## Minimum direct gaps of crystals of three elements

VASP calculations at the MS2 level gave the minimum direct gaps of the 11 crystals of three elements listed here. Before these calculations, each structure was relaxed with HSE06. No calculation enters the mean atomic mass, which follows from the formula.

```
crystal    structure  minimum direct gap (eV)  mean atomic mass (u)
ScTaO4          P2/c                    4.390                 48.32
InBiO3            Cm                    3.324                 74.36
GaBiO3            Cm                    3.152                 65.34
AlBiO3            Cm                    2.812                 56.79
CaTiO3        I4/mcm                    2.712                 27.19
SrSnO3          Imma                    2.354                 50.87
SbNO      I2_12_12_1                    2.017                 50.59
Si3Sn3N8          C2                    1.776                 39.46
Bi2SO2          Pnnm                    1.422                 96.40
GaCuS2         I-42d                    1.105                 49.35
W3MoO12         I4mm                    0.502                 52.47
```

ScTaO4 has the largest minimum direct gap in the table (4.390 eV), and W3MoO12 has the smallest (0.502 eV). No clear trend links mean atomic mass and minimum direct gap across these crystals. The minimum direct gap increases at every step of the series AlBiO3 2.812 eV, GaBiO3 3.152 eV, InBiO3 3.324 eV, where one element moves down a group.